For 9 gallium vacancies, I calculated the maximum shift of a host atom and outward shift of the neighbours with SevenNet-l3i5 in SevenNet. The results are in the table below.

| crystal | crystal structure | defect | max. shift of a host atom (Å) | mean outward shift of neighbours (Å) |
|---|---|---|---|---|
| Ga3AlAs4 | Cm | Ga vacancy (site 1 of 3), cell of 31 atoms | 0.29 | -0.265 |
| Ga2AsP | Cmm2 | Ga vacancy (site 4 of 4), cell of 31 atoms | 0.31 | -0.220 |
| Ga3AsP2 | P3m1 | Ga vacancy (next to 1 As and 3 P), cell of 23 atoms | 0.25 | -0.187 |
| GaIn5SbAs5 | P3m1 | Ga vacancy, cell of 47 atoms | 0.41 | -0.186 |
| Ga2InSb2P | Imm2 | Ga vacancy (next to 2 P and 2 Sb), cell of 29 atoms | 0.33 | -0.131 |
| AlGaO3 | R3c | Ga vacancy, cell of 39 atoms | 0.20 | 0.150 |
| GaAlN2 | P3m1 | Ga vacancy (site 1 of 2), cell of 31 atoms | 0.22 | 0.201 |
| Ga5InN6 | P3m1 | Ga vacancy (site 2 of 5), cell of 35 atoms | 0.30 | 0.233 |
| GaInN2 | P-4m2 | Ga vacancy, cell of 31 atoms | 0.31 | 0.297 |

The maximum shift of a host atom is largest for the Ga vacancy in GaIn5SbAs5 and smallest for the Ga vacancy in AlGaO3, at 0.41 Å and 0.20 Å. As far as this table shows, the outward shift of the neighbours gives no clear indication of the maximum shift of a host atom.